For 18 crystals of space group Fmm2 that contain phosphorus, the formation energy and band gap listed here were calculated with PBE, using VASP.

```
crystal        formation energy (eV/atom)  band gap (eV)
Li3PSe2S2                         -0.8504          2.262
Na3VP2Cl2                         -0.7278          0.623
Al2Ga2P3N                         -0.5223          1.114
Al2Ga2AsP3                        -0.4925          1.469
Al2Ga2As3P                        -0.4385          1.128
AlGa3As2P2                        -0.4177          1.137
Al4Sb2AsP                         -0.3272          0.848
AlIn3As2P2                        -0.3059          0.451
Al3SbAs2P2                        -0.2495          0.000
Cu2PbP2Cl2                        -0.2447          0.000
Cu2SnP2Cl2                        -0.2041          0.000
Ga4In4Sb5AsP2                     -0.1488          0.000
Cu3BiP2Cl2                        -0.1368          0.309
Cu2GeP2Cl2                        -0.1215          0.000
Ga2B2SbP3                         -0.0289          0.000
In2B2AsP3                          0.0986          0.000
In2B2As3P                          0.1636          0.000
Ga2B2Sb3P                          0.1792          0.000
```

A higher formation energy is, for the most part, accompanied by a smaller band gap. For AlGa3As2P2, the formation energy of -0.4177 eV/atom exceeds the -0.7278 eV/atom of Na3VP2Cl2, yet its band gap is larger, 1.137 eV against 0.623 eV, contrary to the trend.

Going down the group in the series Cu2GeP2Cl2 -0.1215 eV/atom, Cu2SnP2Cl2 -0.2041 eV/atom, Cu2PbP2Cl2 -0.2447 eV/atom, the formation energy decreases throughout. At the top of the range in formation energy stands Ga2B2Sb3P with 0.1792 eV/atom, while Li3PSe2S2, with -0.8504 eV/atom, sits at the bottom. For the 4 crystals that contain boron, the formation energy averages 0.1031 eV/atom, whereas the other crystals average -0.3705 eV/atom.